**Formation energy and effective hole mass in crystals that contain tantalum**

Calculations with PBEsol in VASP gave the formation energy and effective hole mass of 7 crystals that contain tantalum. The table shows the results. The mean atomic mass is set by the formula of each crystal. The calculations do not affect it. Calculations of this kind cannot tell whether each crystal can be made. Some of them are known only on paper.

\begin{tabular}{lrrr}
\hline
crystal & mean atomic mass (u) & formation energy (eV/atom) & hole mass (mₑ) \\
\hline
TaNb3Al4O16 (Immm) & 34 & -2.91 & 1.640 \\
Y3Ta2Al3O14 (C2) & 42 & -3.16 & 2.295 \\
Y6TaNbO14 (C2/m) & 47 & -3.50 & 1.744 \\
CaLi4Ta4PbO14 (Cmmm) & 51 & -2.68 & 1.028 \\
K6TaNbSe8 (R3) & 71 & -1.07 & 1.088 \\
Ta2Sn2Pb4O13 (Imm2) & 78 & -2.00 & 1.236 \\
Ta2PbBi2O9 (I4/mmm) & 81 & -2.14 & 0.838 \\
\hline
\end{tabular}

In this table, the formation energy of K6TaNbSe8 is the highest, at -1.07 eV/atom. That of Y6TaNbO14 is the lowest, at -3.50 eV/atom. Crystals with a higher mean atomic mass mostly have a higher formation energy as well. Y6TaNbO14 and TaNb3Al4O16 go against this trend. Y6TaNbO14 has the higher mean atomic mass of the two, 47 u against 34 u. Yet its formation energy is lower: -3.50 eV/atom against -2.91 eV/atom. Ta2PbBi2O9 and K6TaNbSe8 are another exception. Ta2PbBi2O9 has the higher mean atomic mass, with 81 u against 71 u. Yet its formation energy is lower than that of K6TaNbSe8, with -2.14 eV/atom against -1.07 eV/atom.